Using PBE in GPAW, the ionisation energy, minimum direct gap and electron affinity were calculated for 12 films with (100) faces, and these values make up the table below. For the structures, I used geometries that had been relaxed earlier with PBEsol.

| crystal | crystal structure | film | ionisation energy (eV) | minimum direct gap (eV) | electron affinity (eV) |
|---|---|---|---|---|---|
| HfO2(100) | P4_2/nmc | 14.2 Å | 5.6 | 3.83 | 1.8 |
| Ga3SbAs2(100) | I-4m2 | 8.2 Å | 4.5 | 0.74 | 3.8 |
| LiCuBr2(100) | Pmn2_1 | 8.0 Å | 5.1 | 2.13 | 3.0 |
| SiO2(100) | P4_12_12 | 7.6 Å | 8.0 | 5.71 | 2.3 |
| Na5Br2Cl3(100) | C2/m | 9.1 Å | 6.4 | 4.35 | 2.1 |
| AlGaInAs3(100) | Imm2 | 6.2 Å | 4.9 | 0.70 | 4.7 |
| Al4GaP5(100) | I-4 | 8.6 Å | 5.5 | 0.98 | 4.8 |
| Si3GeC2(100) | Imm2 | 9.6 Å | 5.2 | 0.69 | 4.6 |
| In3SbP2(100) | I-4m2 | 4.3 Å | 4.6 | 1.10 | 3.5 |
| AlPO4(100) | I-4 | 7.6 Å | 8.1 | 3.72 | 4.4 |
| ZrTiO4(100) | I-4m2 | 3.9 Å | 7.2 | 3.84 | 3.6 |
| Si2CN4(100) | Aea2 | 5.5 Å | 6.2 | 3.59 | 2.7 |

There is a tendency in the table for a higher ionisation energy to go together with a larger minimum direct gap, even if not every crystal fits it. An example that breaks the trend is Si3GeC2(100), whose ionisation energy of 5.2 eV is higher than the 4.6 eV of In3SbP2(100), but whose minimum direct gap of 0.69 eV is smaller than the 1.10 eV of In3SbP2(100). Likewise, when AlPO4(100) is compared with Na5Br2Cl3(100), the ionisation energy is higher for AlPO4(100) (8.1 eV rather than 6.4 eV), and yet its minimum direct gap is smaller (3.72 eV rather than 4.35 eV). The mean minimum direct gap of the other crystals is 1.78 eV, while the 4 that contain oxygen reach a mean of 4.28 eV.